Each row of the table is one of 9 crystals of space group Amm2 that contain tungsten, and the columns give the formation energy, density and mean nearest-neighbour distance. These numbers were not measured but calculated, with PBE in SIESTA 5.4.2.

```
crystal    formation energy (eV/atom)  density (g/cm³)  mean nearest-neighbour distance (Å)
HfWO5                         −2.7036              7.3                                1.921
ZrWO5                         −2.6849              5.8                                1.924
TiWO5                         −2.5443              5.6                                1.894
W3MoO12                       −2.1161              6.0                                1.834
ReW3O12                       −2.0444              6.9                                1.843
W3Mo3B2P2                     −0.2500             11.8                                2.273
RuW                            0.0751             15.7                                2.688
RuW3Mo2                        0.1081             14.8                                2.692
Ru2W3Mo                        0.1712             15.2                                2.721
```

Among these crystals, the mean nearest-neighbour distance is largest for Ru2W3Mo, where it reaches 2.721 Å. It is smallest for W3MoO12, at 1.834 Å. The density and the mean nearest-neighbour distance tend to go together here. In most cases, a crystal whose density is higher also has a mean nearest-neighbour distance that is larger, although there can be exceptions. W3MoO12 does not follow this pattern. Its density of 6.0 g/cm³ is higher than the 5.6 g/cm³ of TiWO5, yet its mean nearest-neighbour distance, 1.834 Å, is smaller than that of TiWO5 (1.894 Å). Likewise, ReW3O12 and ZrWO5 do not fit the tendency. The density of ReW3O12 (6.9 g/cm³) is higher than that of ZrWO5 (5.8 g/cm³), while the mean nearest-neighbour distance of ReW3O12 (1.843 Å) is smaller than the mean nearest-neighbour distance of ZrWO5 (1.924 Å). We might expect a steady trend when one element moves down its group. In TiWO5 1.894 Å, ZrWO5 1.924 Å, HfWO5 1.921 Å, however, the mean nearest-neighbour distance goes up at some steps and down at others.